Results for point defects in crystals that contain oxygen: defect formation energy and outward shift of the neighbours

You'll find 6 point defects in crystals that contain oxygen listed below together with their defect formation energy and outward shift of the neighbours, each calculated with vdW-DF-C09 using SIESTA.

| crystal | crystal structure | defect | defect formation energy (eV) | mean outward shift of neighbours (Å) |
|---|---|---|---|---|
| GeSn3O8 | Pmmm | O vacancy (site 3 of 4), cell of 23 atoms | 3.989 | −0.07 |
| Ta2O5 | Cmmm | O vacancy (site 3 of 3), cell of 27 atoms | 2.509 | −0.22 |
| TaNbO5 | Pm | O vacancy (site 5 of 5), cell of 27 atoms | 6.296 | 0.28 |
| Sr2Pb2SO3 | Fmm2 | S vacancy, cell of 31 atoms | 3.315 | −0.18 |
| AlInO3 | R32 | In vacancy, cell of 39 atoms | 7.488 | 0.11 |
| Si3SnO8 | Cmmm | O vacancy (next to 3 Si), cell of 23 atoms | 6.509 | −0.02 |

On the whole, crystals with a larger outward shift of the neighbours also have a higher defect formation energy, though not without exceptions. The trend breaks down for the O vacancy in TaNbO5 and the In vacancy in AlInO3. Although the O vacancy in TaNbO5 has the larger outward shift of the neighbours of the two (0.28 Å and 0.11 Å), its defect formation energy is lower than that of the In vacancy in AlInO3 (6.296 eV and 7.488 eV). The outward shift of the neighbours ranges from −0.22 Å for the O vacancy in Ta2O5 up to 0.28 Å for the O vacancy in TaNbO5.

These are neutral defects, and the energies are for atoms swapped with the pure elements.